# Density, volume per atom and formation energy of crystals of space group R-3m

For 16 crystals of space group R-3m, we calculated the density, volume per atom and formation energy with MACE-MPA-0, using MACE, and collect the results here. No calculation is needed for the mean atomic mass, which the formula fixes.

```
crystal     mean atomic mass (u)  density (g/cm³)  volume per atom (Å³)  formation energy (eV/atom)
Hf5C2N3                    95.85             13.4                 11.92                       −1.54
Mg8ZnCdO10                 26.61              4.4                 10.08                       −2.51
Hf2InFe4As                 96.26             11.1                 14.37                       −0.11
La4Si3O12                  43.78              6.6                 11.09                       −3.20
Ta4C3                     108.55             14.6                 12.30                       −0.62
VMnN2                      33.47              6.6                  8.36                       −0.60
K5AuSb2                    79.50              3.6                 37.00                       −0.48
Nb3Sb2                    104.45              8.3                 20.89                       −0.15
CrCuS2                     44.92              4.0                 18.64                       −0.47
Y4Ti3SnO14                 38.27              5.2                 12.32                       −3.29
TaWC2                      97.20             14.9                 10.80                       −0.21
CoPdIr2Si8                 64.54              7.1                 15.13                       −0.40
NaAg4Bi2                  124.63              8.6                 23.99                       −0.05
Ga6O                       62.05              4.9                 21.23                       −0.41
BaHgTe2                   148.28              6.8                 36.32                       −0.77
HfTiSe4                    90.37              7.2                 20.84                       −0.91
```

Crystals with a higher mean atomic mass tend to have a higher density as well. Compare BaHgTe2 and Hf5C2N3: BaHgTe2 has the higher mean atomic mass, 148.28 u against 95.85 u, yet its density of 6.8 g/cm³ is lower than the 13.4 g/cm³ found for Hf5C2N3. BaHgTe2 is the less dense of the two even though its atoms are heavier. The reason is that they take up more room, 36.32 Å³ per atom against 11.92 Å³ for Hf5C2N3. Averaged over the 3 entries that contain carbon, the density is 14.3 g/cm³. For the rest it is 6.5 g/cm³. In this set, the density is highest for TaWC2 (14.9 g/cm³) and lowest for K5AuSb2 (3.6 g/cm³).